A survey of crystals of the NiAs type: computed Fermi velocity, formation energy and lattice parameter a

The following table reports calculated values of the Fermi velocity, formation energy and lattice parameter a for 6 crystals of the NiAs type, obtained at the TM level in VASP.

```
crystal  mean Fermi velocity (×10⁵ m/s)  formation energy (eV/atom)  a (Å)
PtSn                               10.0                      -0.603   4.12
PtBi                                8.9                      -0.229   4.37
PtSb                                7.5                      -0.410   4.15
PtAs                                6.3                      -0.212   3.85
TiSi                                5.1                      -0.643   2.86
TiSn                                2.8                      -0.190   3.79
```

In most of these crystals a higher Fermi velocity is matched by a larger lattice parameter a, although this holds as a tendency rather than a rule. A counterexample is provided by PtSn, whose Fermi velocity is higher than that of PtBi (10.0 ×10⁵ m/s against 8.9 ×10⁵ m/s) while its lattice parameter a is smaller (4.12 Å against 4.37 Å).

Of the crystals in the table, PtBi has the largest lattice parameter a, at 4.37 Å, while TiSi has the smallest, at 2.86 Å. The lattice parameter a climbs at each step through PtAs 3.85 Å, PtSb 4.15 Å, PtBi 4.37 Å, a series in which only one element moves down its group.